# Calculated band gaps for crystals of space group R3

The table below lists band gaps for 10 crystals of space group R3, calculated with WC in ABINIT 10.8.3. The structures used were those relaxed previously with PBEsol, a separate method. The mean atomic mass in the table is not a result of the calculations. It follows directly from the chemical formula.

| crystal | band gap (eV) | mean atomic mass (u) |
|---|---|---|
| MgTi2GeO6 | 1.573 | 28.87 |
| Li7ZrO6 | 0.000 | 16.84 |
| Li4TaNbVBiO12 | 1.613 | 37.68 |
| ScAl2BiO6 | 2.905 | 40.39 |
| Li7HfO6 | 0.000 | 23.08 |
| TiZnBi2O6 | 2.698 | 62.72 |
| Li7TiO6 | 0.000 | 13.75 |
| ZnSiBi2O6 | 2.871 | 60.74 |
| LuYScAlO6 | 4.396 | 43.18 |
| ZnPbBi2O6 | 1.726 | 78.65 |

In general, the band gap is larger where the mean atomic mass is higher. One departure from this concerns ZnPbBi2O6 and ScAl2BiO6. Although the mean atomic mass of ZnPbBi2O6 is higher, at 78.65 u against 40.39 u, its band gap is smaller, at 1.726 eV against 2.905 eV. The tendency is broken by TiZnBi2O6 and LuYScAlO6 as well. The mean atomic mass is higher for TiZnBi2O6 (62.72 u) than for LuYScAlO6 (43.18 u), while the band gap of TiZnBi2O6 (2.698 eV) is smaller than the band gap of LuYScAlO6 (4.396 eV). The mean band gap is 0.403 eV among the 4 crystals that contain lithium and 2.695 eV among the remainder.

It is known that WC usually underestimates band gaps relative to measurement. Calculations of this kind do not show whether all of these crystals can be made, and some of them exist only on paper.